## Calculated values of ionisation energy, mean nearest-neighbour distance and effective hole mass across single layers that contain sulfur

This table collects the calculated ionisation energy, mean nearest-neighbour distance and effective hole mass of 10 single layers that contain sulfur. VASP serves for all calculations, which use r2SCAN.

```
crystal       ionisation energy (eV)  mean nearest-neighbour distance (Å)  hole mass (mₑ)
PbS                            4.635                               2.6599           0.193
W2MoTe2Se2S2                   5.265                               2.5010           0.476
Ga3TeSeS                       5.878                               2.4312           2.358
ZrPt2Se2S4                     6.186                               2.4350           2.243
PtSnSe2S2                      6.278                               2.4746           0.415
ZrS3                           6.311                               2.3347           0.639
ZrSn2Se5S                      6.330                               2.6589           0.344
ZrHf3SeS7                      6.505                               2.5503           0.263
Zr2Hf3S10                      6.757                               2.5462           0.275
HfSn2S6                        6.969                               2.5566           0.398
```

The largest effective hole mass belongs to Ga3TeSeS (2.358 mₑ) and the smallest effective hole mass to PbS (0.193 mₑ). The effective hole mass and the mean nearest-neighbour distance run in opposite directions: where the effective hole mass is larger, the mean nearest-neighbour distance is usually smaller. The trend does not hold for ZrSn2Se5S and ZrHf3SeS7. Although the effective hole mass of ZrSn2Se5S is larger (0.344 mₑ against 0.263 mₑ), its mean nearest-neighbour distance is larger (2.6589 Å against 2.5503 Å).